For 19 crystals of space group Cm, I ran SevenNet-0 calculations in SevenNet and collected the transverse speed of sound and formation energy in the table below.

| crystal | transverse speed of sound (km/s) | formation energy (eV/atom) |
|---|---|---|
| AsP2N5 | 4.4 | 0.032 |
| Y3Sc2InN6 | 3.8 | -1.454 |
| Si10GeSn | 3.5 | 0.035 |
| Si7Ge3 | 3.4 | -0.010 |
| Mg2Zn3O5 | 3.1 | -1.941 |
| Si7Ge4C | 3.0 | 0.163 |
| LuGa3O6 | 2.8 | -2.321 |
| La2LuY3O9 | 2.7 | -3.509 |
| LaScTa2O8 | 2.7 | -3.198 |
| CoNiRu | 2.4 | 0.120 |
| TaBi2SbO8 | 2.4 | -1.836 |
| Si7Ge4Pb | 2.4 | 0.122 |
| Mg2ZnCd3O6 | 2.4 | -1.633 |
| Si5Ge3Sn2 | 2.3 | 0.046 |
| MgZnCd4O6 | 2.1 | -1.378 |
| LuGaO3 | 2.0 | -2.635 |
| FeCoPd4 | 1.8 | 0.013 |
| Sn4Se3S5 | 1.8 | -0.368 |
| TiCu4GeSe6 | 1.6 | -0.408 |

The transverse speed of sound does not follow the formation energy in any clear way across these crystals. The mean formation energy is -2.306 eV/atom among the 8 crystals that contain oxygen and -0.155 eV/atom among the others. Si7Ge4C has the highest formation energy in the table at 0.163 eV/atom, and La2LuY3O9 the lowest formation energy at -3.509 eV/atom.